Table of defect formation energy and maximum gap near the Fermi level for sulfur vacancies

The calculations used PBEsol as implemented in GPAW. They were carried out for 8 sulfur vacancies. The table gives the resulting defect formation energy and maximum gap near the Fermi level.

```
crystal    crystal structure                                               defect  defect formation energy (eV)  max. gap near the Fermi level (eV)
Na2S            antifluorite                          S vacancy, cell of 47 atoms                           4.0                               1.657
MgZn2S3                  R3m  S vacancy (next to 1 Mg and 3 Zn), cell of 23 atoms                           4.0                               1.288
Zn2CdSeS2               P3m1  S vacancy (next to 1 Cd and 3 Zn), cell of 23 atoms                           3.3                               0.700
Cd2HgS3                 P3m1            S vacancy (site 4 of 6), cell of 35 atoms                           2.2                               0.565
Cd4SeS3                 P3m1            S vacancy (site 3 of 3), cell of 31 atoms                           2.8                               1.104
Mg8SeS7                 P3m1            S vacancy (site 6 of 7), cell of 47 atoms                           4.2                               1.935
CdHgS2                  P3m1            S vacancy (site 5 of 6), cell of 35 atoms                           2.2                               0.429
Rb4MoS4                P-43m                          S vacancy, cell of 35 atoms                           3.1                               0.340
```

Crystals with a larger maximum gap near the Fermi level mostly have a higher defect formation energy as well. The S vacancy in Cd2HgS3 and the S vacancy in Rb4MoS4 go against this tendency. The S vacancy in Cd2HgS3 has the larger maximum gap near the Fermi level, 0.565 eV against 0.340 eV. Yet its defect formation energy is lower, 2.2 eV against 3.1 eV.

The defects are neutral. Their energies refer to atoms exchanged with the pure elements.